# Calculated onset of strong absorption, Debye temperature and longitudinal speed of sound of crystals that contain barium

For 7 crystals that contain barium, the onset of strong absorption, Debye temperature and longitudinal speed of sound were calculated with PBEsol using VASP, and the results are collected in the table below.

```
crystal                    onset of absorption above 10 per μm (eV)  elastic Debye temperature (K)  longitudinal speed of sound (km/s)
BaSnO3 (cubic perovskite)                                       4.8                          500.6                               6.231
Ba2ZrHfO6 (P4/mmm)                                              4.3                          508.4                               6.453
Ba2SnO4 (I4/mmm)                                                4.0                          374.6                               5.225
BaO (NiAs type)                                                 3.7                          267.0                               4.267
Ba2HfTiO6 (Fm-3m)                                               3.1                          535.3                               6.594
Ba2HfTiO6 (P4/mmm)                                              3.0                          540.2                               6.628
Ba2ZrTiO6 (P4/mmm)                                              3.0                          571.4                               7.075
```

Sorting the table by Debye temperature shows the onset of strong absorption generally decreasing, with some exceptions. For BaSnO3 and BaO the pattern is reversed: BaSnO3 has the higher Debye temperature (500.6 K vs 267.0 K) but the higher onset of strong absorption (4.8 eV vs 3.7 eV). The mean onset of strong absorption is 3.0 eV among the 3 crystals that contain titanium and 4.2 eV among the rest.